Below are 6 films that contain silicon. Their band gap and ionisation energy come from PBEsol calculations run in the unnamed plane-wave code.

```
crystal         crystal structure              film  band gap (eV)  ionisation energy (eV)
Rb2SiI5Br(100)               I4mm             3.9 Å          1.046                     5.5
SiO2(001)                P4_12_12            15.8 Å          3.795                     8.1
SiSn(10-10)              wurtzite   3.7 Å, H-capped          1.416                     4.9
SiGe(0001)                   R-3m  19.2 Å, H-capped          0.703                     4.5
ZrSiC2(10-10)              P6_3mc             8.6 Å          0.227                     3.2
SiS2(110)                   I-42d             9.7 Å          2.389                     6.7
```

Sorting by band gap roughly sorts by ionisation energy as well, in the same direction. SiSn(10-10) and Rb2SiI5Br(100) go the other way. Although the band gap of SiSn(10-10) is larger (1.416 eV versus 1.046 eV), its ionisation energy of 4.9 eV is lower than the 5.5 eV found for Rb2SiI5Br(100). No crystal here has a band gap above that of SiO2(001), which is 3.795 eV, and none has one below that of ZrSiC2(10-10), which is 0.227 eV.